## A computational survey of formation energy, band gap and lattice parameter b in crystals of space group Pm that contain arsenic

Using VASP at the r2SCAN+D3(BJ) level, we have calculated the formation energy, band gap and lattice parameter b of 8 crystals of space group Pm that contain arsenic. The results are collected in the table below.

```
crystal      formation energy (eV/atom)  band gap (eV)  b (Å)
Ga2In2Sb3As                      -0.230            0.0  4.388
Sb5As3Se12                       -0.208            0.8  3.880
Sb3As5Se12                       -0.159            0.6  3.813
SbAs3Te4Se2                      -0.075            0.3  4.009
Ga2In2AsN3                       -0.052            0.0  3.415
W2As2IBr                          0.082            0.0  3.364
W4As4I3Br                         0.100            0.0  3.397
WAsI                              0.154            0.0  3.429
```

Values of the lattice parameter b range from 3.364 Å for W2As2IBr to 4.388 Å for Ga2In2Sb3As. A larger lattice parameter b is, for the most part, accompanied by a lower formation energy.

WAsI and W2As2IBr run counter to this tendency. The lattice parameter b of WAsI (3.429 Å) exceeds that of W2As2IBr (3.364 Å), whereas the formation energy of WAsI (0.154 eV/atom) is higher than that of W2As2IBr (0.082 eV/atom). Averaged over the 4 crystals that contain antimony, the lattice parameter b is 4.022 Å. For the other crystals the mean is 3.401 Å. Despite an almost identical lattice parameter b, at 3.415 Å for Ga2In2AsN3 and 3.429 Å for WAsI, the two crystals differ markedly in formation energy: -0.052 eV/atom against 0.154 eV/atom.

Calculations of this kind do not establish whether all of these crystals can be synthesised, and some exist only on paper.